### Calculated surface energy and mean nearest-neighbour distance for films that contain tantalum

The values in the table are computed ones: the surface energy and mean nearest-neighbour distance of 9 films that contain tantalum, from MACE-MPA-0 runs in MACE.

```
crystal       crystal structure    film  surface energy (J/m²)  mean nearest-neighbour distance (Å)
TaW2(001)                  Fmmm  13.5 Å                  3.382                                2.768
Ta2W(110)                P4/mmm   4.6 Å                  2.614                                2.687
TaNbAs4(010)                 Cm   5.1 Å                  1.528                                2.534
TaNbP2(100)                Imm2  10.0 Å                  2.067                                2.498
HfTa2C3(001)             I4/mmm  20.2 Å                  2.105                                2.205
Ta2NbC3(001)               Cmcm   8.9 Å                  1.797                                2.159
TaNb2N3(010)               Amm2   4.4 Å                  2.570                                2.103
Ta2O5(010)                 Cmmm  13.1 Å                  0.692                                1.944
TaCrO4(110)              I4_1md   7.0 Å                  1.244                                1.925
```

Among these crystals, Ta2O5(010) has the lowest surface energy, 0.692 J/m², while TaW2(001) has the highest surface energy, 3.382 J/m². Most crystals with a higher surface energy also show a larger mean nearest-neighbour distance, but this holds as a tendency rather than a rule. An example that breaks the trend is TaNb2N3(010), which has a higher surface energy than TaNbAs4(010) (2.570 J/m² and 1.528 J/m²) but a mean nearest-neighbour distance that is smaller (2.103 Å and 2.534 Å).